This table holds calculated volume per atom and formation energy for 9 crystals of space group F-43m that contain silver. The calculations used MACE-MPA-0 and were run in MACE.

| crystal | volume per atom (Å³) | formation energy (eV/atom) |
|---|---|---|
| InCuAgPd | 16.614 | −0.1712 |
| Li2InAg | 18.108 | −0.3002 |
| Li2AgSn | 17.793 | −0.3758 |
| InCoAgAu | 16.956 | 0.1548 |
| ScGaAgPt | 17.106 | −0.5617 |
| MnGaAgPt | 15.652 | −0.2462 |
| InNiAgAu | 16.860 | −0.0112 |
| SrLaAgTeO6 | 14.629 | −1.9223 |
| Cu2AgSn | 16.358 | 0.1217 |

The volume per atom does not follow the formation energy in any clear way in these data. The largest volume per atom is found for Li2InAg, with 18.108 Å³. The smallest is found for SrLaAgTeO6, with 14.629 Å³.